I ran PBE calculations in CP2K for 10 films that contain oxygen, and the table below gives the electron affinity, ionisation energy and minimum direct gap that came out of them. For the structures, I took the ones previously relaxed with r2SCAN.

```
crystal,crystal structure,film,electron affinity (eV),ionisation energy (eV),minimum direct gap (eV)
SnO2(0001),P3_221,14.6 Å,5.5,7.3,1.8
Ba2YTaO6(110),Fm-3m,11.9 Å,2.9,5.2,2.4
KSrCO3F(11-20),P-6m2,5.2 Å,1.7,5.2,3.5
Sr2MgWO6(100),I4/m,11.1 Å,3.5,5.5,1.9
LaSO(110),Cmce,5.4 Å,1.8,3.8,2.1
Ta2O5(010),Cmmm,6.5 Å,3.7,5.6,3.1
CsAuO(100),Cmcm,5.8 Å,1.3,2.7,1.4
In2O3(0001),R-3c,9.7 Å,5.0,6.4,1.4
ZrO2(010),P2_1/c,10.4 Å,1.5,3.6,2.1
LuYO3(11-20),P3m1,7.3 Å,1.7,4.4,2.8
```

Sorting the table by minimum direct gap does not bring the electron affinity into any recognisable order.